Crystals of three elements: density and mean nearest-neighbour distance

For 13 crystals of three elements we calculated density and mean nearest-neighbour distance with SevenNet-l3i5, using SevenNet, and collected the results in the table. Unlike the other columns, the mean atomic mass comes from the formula and was not calculated.

| crystal | structure | mean atomic mass (u) | density (g/cm³) | mean nearest-neighbour distance (Å) |
|---|---|---|---|---|
| Zn4Te3S | P-43m | 85 | 5.179 | 2.52 |
| TiNbO4 | I-4m2 | 34 | 4.459 | 2.02 |
| KScO2 | R-3m | 29 | 3.421 | 2.31 |
| GaCuO2 | P6_3/mmc | 41 | 6.045 | 1.91 |
| CaHF | half-Heusler | 20 | 2.438 | 2.37 |
| TiMo2B6 | R-3m | 34 | 6.446 | 1.97 |
| ScPd2Sn | Heusler | 94 | 8.721 | 2.86 |
| ZrHfO4 | I4_1md | 56 | 8.020 | 2.07 |
| ZrInNi4 | F-43m | 73 | 8.901 | 2.58 |
| Na3LiO2 | R-3m | 18 | 1.564 | 2.01 |
| Pb6Te5Se | P-3m1 | 163 | 7.868 | 3.24 |
| CoSnO3 | R32 | 45 | 6.341 | 2.07 |
| SrMg2Sb2 | P-3m1 | 76 | 4.086 | 3.00 |

No crystal here exceeds the mean nearest-neighbour distance of Pb6Te5Se, which is 3.24 Å, and none falls below that of GaCuO2, which is 1.91 Å. The mean atomic mass and the mean nearest-neighbour distance tend to rise together: a higher mean atomic mass usually comes with a larger mean nearest-neighbour distance. The tendency does not hold for GaCuO2 and CaHF. The mean atomic mass of GaCuO2 is higher, at 41 u against 20 u, but its mean nearest-neighbour distance is smaller: 1.91 Å against 2.37 Å.